### Computed values of degree of spin polarisation near the Fermi level and density of states near the Fermi level for crystals of the WC type

For 10 crystals of the WC type, the degree of spin polarisation near the Fermi level and density of states near the Fermi level were calculated with PBEsol, using FLEUR MaX-R8.1, and are given below. All crystals were taken in structures that had already been relaxed with PBE. The mean atomic mass was taken from the formula and was not calculated.

| crystal | degree of spin polarisation (%) | mean atomic mass (u) | DOS within 0.2 eV of the Fermi level (states/eV per atom) |
|---|---|---|---|
| FeCo | 61 | 57.4 | 1.5 |
| NiPt | 75 | 126.9 | 1.8 |
| NiAu | 71 | 127.8 | 1.5 |
| CoAg | 74 | 83.4 | 1.1 |
| AlCo | 17 | 43.0 | 0.7 |
| CoCu | 66 | 61.2 | 1.0 |
| NiPd | 82 | 82.6 | 2.0 |
| AgRu | 1 | 104.5 | 1.4 |
| ErLu | 82 | 171.1 | 8.6 |
| ErY | 82 | 128.1 | 8.9 |

Where the density of states near the Fermi level was higher, the degree of spin polarisation near the Fermi level was usually higher too. The tendency did not hold for FeCo and CoAg. FeCo had a density of states near the Fermi level of 1.5 states/eV per atom and a degree of spin polarisation near the Fermi level of 61 %, while CoAg had 1.1 states/eV per atom and 74 %, so the higher density of states near the Fermi level came with the lower degree of spin polarisation near the Fermi level. A further exception was found for AgRu and CoCu: AgRu had the higher density of states near the Fermi level (1.4 states/eV per atom against 1.0 states/eV per atom), yet its degree of spin polarisation near the Fermi level was lower than that of CoCu (1 % against 66 %).